Below are 8 point defects in crystals that contain chlorine with their maximum atomic spin moment and gap between filled and empty levels, each calculated with PBE using Quantum ESPRESSO 7.5. Before these calculations, a relaxation with PBEsol fixed the crystal structures.

| crystal | crystal structure | defect | max. spin moment of an atom (μB) | gap between filled and empty levels (eV) |
|---|---|---|---|---|
| Sr2NCl | R-3m | Sr vacancy, +1% biaxial strain in the (0001) plane, cell of 27 atoms | 0.5 | 0.258 |
| LiCl | rock salt | H interstitial, cell of 33 atoms | 0.6 | 1.770 |
| PbCl2 | – | 12.5% Te, sheet | 0.4 | 0.000 |
| BaCSNCl | P2_1/m | 12.5% As | 0.2 | 0.831 |
| Ca2NCl | R-3m | Ge-doped, cell of 28 atoms | 0.3 | 0.000 |
| K6BrCl5 | C2/m | 10% S | 0.8 | 0.000 |
| Rb2PtCl6 | Fm-3m | 16.7% Se | 0.4 | 0.000 |
| K2PdCl4 | P4/mmm | Sb-doped, cell of 28 atoms | 0.3 | 0.466 |

The maximum atomic spin moment and the gap between filled and empty levels show no clear relation in this table.